Calculated values of band gap and formation energy for crystals of space group P1

Calculations with PBEsol in VASP 6.6.1 yield the band gap and formation energy for 19 crystals of space group P1. These values make up the table. The mean atomic mass in the table comes from the chemical formula, not from the calculations.

| crystal | band gap (eV) | formation energy (eV/atom) | mean atomic mass (u) |
|---|---|---|---|
| Si4Ge4SnPb3 | 0.000 | 0.203 | 95.3 |
| Sc2GeTe2Se2 | 0.000 | −0.952 | 82.2 |
| HfMn3Fe3Si4Ge2 | 0.000 | −0.515 | 59.1 |
| Be2SiSnSb3As | 0.000 | 0.031 | 75.6 |
| Zn4Cd8Te4Se3S5 | 0.633 | −0.520 | 86.2 |
| Mg3ZnHg2Se6 | 0.926 | −0.771 | 84.4 |
| Na6AsPSe4S4 | 0.979 | −0.770 | 43.0 |
| Al5SbAs2P2 | 1.144 | −0.401 | 46.8 |
| AlInSO2 | 1.250 | −1.769 | 41.2 |
| Mg3ZnCd2Se6 | 1.462 | −0.900 | 69.7 |
| ZnGa2S4 | 1.707 | −0.737 | 47.6 |
| Y2AlGa3N6 | 2.387 | −1.081 | 41.5 |
| TiSiGe2N4O2 | 2.671 | −1.222 | 30.9 |
| Al3InB2N6 | 3.139 | −1.037 | 25.1 |
| TiSiGeSnO8 | 3.223 | −2.239 | 32.9 |
| ZrHf2SnO8 | 3.381 | −3.147 | 57.9 |
| Sc2Al4GaInO12 | 3.540 | −2.884 | 28.7 |
| Li2H6SeSO10 | 4.057 | −1.315 | 14.5 |
| Mg2WMoH4O10 | 4.155 | −1.989 | 27.4 |

The formation energy is highest for Si4Ge4SnPb3 (0.203 eV/atom). It is lowest for ZrHf2SnO8 (−3.147 eV/atom). As a rule, a larger band gap goes with a lower formation energy, though the rule need not hold for every pair. Compare Al5SbAs2P2 with Sc2GeTe2Se2. The band gap is 1.144 eV for Al5SbAs2P2 and 0.000 eV for Sc2GeTe2Se2. The formation energy, however, is −0.401 eV/atom for Al5SbAs2P2 and −0.952 eV/atom for Sc2GeTe2Se2, so it is higher for Al5SbAs2P2. For the 7 crystals that contain oxygen, the mean formation energy is −2.081 eV/atom. It is −0.621 eV/atom for all other crystals. Calculations of this kind do not show whether all of these crystals can be made. Some of them exist only on paper.